Below you will find 7 crystals that contain tellurium. Their elastic constant C11, shear modulus, density and bulk modulus were calculated with PBE, and CP2K was the program used.

```
crystal     structure  C11 (GPa)  shear modulus (GPa)  density (g/cm³)  bulk modulus (GPa)
Li3NbTe4        P-43m       22.0                 4.87              3.6                   9
SrLi3GaTe4      P-43m       47.0                 9.33              4.0                  30
MgTe2            Pa-3       61.2                22.28              5.0                  37
Cd2TeSe          P3m1       57.1                13.27              5.4                  38
Sn2TeSe          R-3m       80.2                28.85              6.0                  44
GaAuTe2           R3m       65.1                11.80              6.7                  44
Hg4TeSeS2        P3m1       59.0                12.62              7.3                  42
```

Among these crystals, Hg4TeSeS2 has the highest density (7.3 g/cm³). The lowest value, 3.6 g/cm³, is found for Li3NbTe4. Next, compare density and bulk modulus. In this table, a higher density usually goes along with a higher bulk modulus. Looking closely, Hg4TeSeS2 and Sn2TeSe do not fit the pattern. The density is 7.3 g/cm³ for Hg4TeSeS2 and 6.0 g/cm³ for Sn2TeSe, while the bulk modulus is 42 GPa for Hg4TeSeS2 and 44 GPa for Sn2TeSe, so the bulk modulus of Hg4TeSeS2 is lower.